Point defects in crystals that contain chlorine: change in volume per atom and maximum gap near the Fermi level from calculation

VASP 6.6.1 calculations at the r2SCAN level supplied the change in volume per atom and maximum gap near the Fermi level of the 12 point defects in crystals that contain chlorine collected here.

| crystal | crystal structure | defect | change in volume (%) | max. gap near the Fermi level (eV) |
|---|---|---|---|---|
| CaClF | P4/nmm | Rb-doped, cell of 24 atoms | 5.8 | 6.528 |
| AcCl3 | P6_3/m | 25% Sr | -0.4 | 5.733 |
| YClO | P4/nmm | Ba-doped, cell of 24 atoms | 7.7 | 5.414 |
| CsClO3 | P2_1/m | 25% Se | 1.3 | 4.697 |
| KCl | CsCl type | S-doped, cell of 32 atoms | 0.6 | 4.639 |
| CsCl | rock salt | Te-doped, cell of 32 atoms | 2.5 | 3.611 |
| Na4AgCl5 | Immm | Se-doped, cell of 30 atoms | 0.4 | 2.562 |
| Cs2AgBiCl6 | Fm-3m | Pb-doped, cell of 40 atoms | 4.2 | 2.129 |
| PbCl2 | Pnma | 12.5% Sb | 3.0 | 2.039 |
| TlCl | Cmcm | Te-doped, cell of 24 atoms | 2.1 | 1.877 |
| Cs3Sb2Cl9 | P321 | Te-doped, cell of 28 atoms | 2.7 | 1.812 |
| LaTeCl | Pnma | 25% Br | -1.4 | 1.387 |

Knowing the change in volume per atom of a crystal here says little about its maximum gap near the Fermi level. LaTeCl with 25% Br has the smallest maximum gap near the Fermi level in the set, 1.387 eV, while that of Rb-doped CaClF is the largest, at 6.528 eV.